Calculated Debye temperature, Poisson's ratio and bulk modulus of crystals of three elements

Using UPET at the PET-MAD-S 1.6 level, we have calculated the Debye temperature, Poisson's ratio and bulk modulus of 11 crystals of three elements. The results are collected in the table below.

| crystal | structure | elastic Debye temperature (K) | Poisson's ratio | bulk modulus (GPa) |
|---|---|---|---|---|
| Ca3SnTe4 | Pm-3m | 242.2 | 0.237 | 41.2 |
| Zn2TeS | P3m1 | 272.6 | 0.290 | 58.1 |
| Ca3PbF8 | P4/mmm | 387.8 | 0.302 | 81.1 |
| Na5Ag3Se4 | P-43m | 224.7 | 0.298 | 35.5 |
| CdGeB4 | Pmmm | 422.2 | 0.342 | 128.4 |
| AuPdSn8 | C222 | 173.2 | 0.343 | 53.9 |
| Li4AgCl5 | I4/mmm | 309.5 | 0.302 | 37.5 |
| TaMo3C4 | Pm-3m | 459.9 | 0.360 | 297.6 |
| Sn4Se5S3 | Cm | 243.2 | 0.254 | 41.7 |
| GaIn3P4 | Pm | 315.0 | 0.281 | 67.7 |
| MgZnSe2 | Pmc2_1 | 261.3 | 0.321 | 53.5 |

The highest Debye temperature in the table belongs to TaMo3C4 (459.9 K), and the lowest to AuPdSn8 (173.2 K). A higher Debye temperature is, for the most part, accompanied by a higher bulk modulus. One exception is Li4AgCl5 relative to AuPdSn8. The Debye temperature is 309.5 K for Li4AgCl5 and 173.2 K for AuPdSn8, but the bulk modulus of Li4AgCl5, 37.5 GPa, is lower than the 53.9 GPa of AuPdSn8.